The table summarizes the band gap, ionisation energy and electron affinity computed for 8 films that contain gallium, using the r2SCAN method as implemented in GPAW 26.7.0. All calculations were carried out on structures previously relaxed with PBE.

| crystal | crystal structure | film | band gap (eV) | ionisation energy (eV) | electron affinity (eV) |
|---|---|---|---|---|---|
| Al3GaAs3P(010) | Cm | 6.0 Å | 0.63 | 5.62 | 5.0 |
| Al4GaP5(100) | I-4 | 13.1 Å | 1.12 | 5.79 | 4.7 |
| AlGa2As2P(100) | Imm2 | 8.0 Å | 1.46 | 5.51 | 4.0 |
| Ga3AlN4(010) | Cm | 4.8 Å | 1.78 | 5.76 | 4.0 |
| GaAs(110) | zinc blende | 12.2 Å | 1.27 | 5.20 | 3.9 |
| GaP(10-10) | wurtzite | 13.4 Å | 1.66 | 5.50 | 3.8 |
| AlGa4P5(100) | I-4 | 17.4 Å | 1.42 | 4.90 | 3.5 |
| Al2GaBiO6(0001) | – | 9 Å, Bi at the surface | 4.10 | 4.78 | 0.7 |

A larger electron affinity is generally accompanied by a smaller band gap, although the trend is not strict. One counterexample is found in Ga3AlN4(010), whose electron affinity is larger than that of AlGa4P5(100) (4.0 eV against 3.5 eV) while its band gap is larger (1.78 eV against 1.42 eV).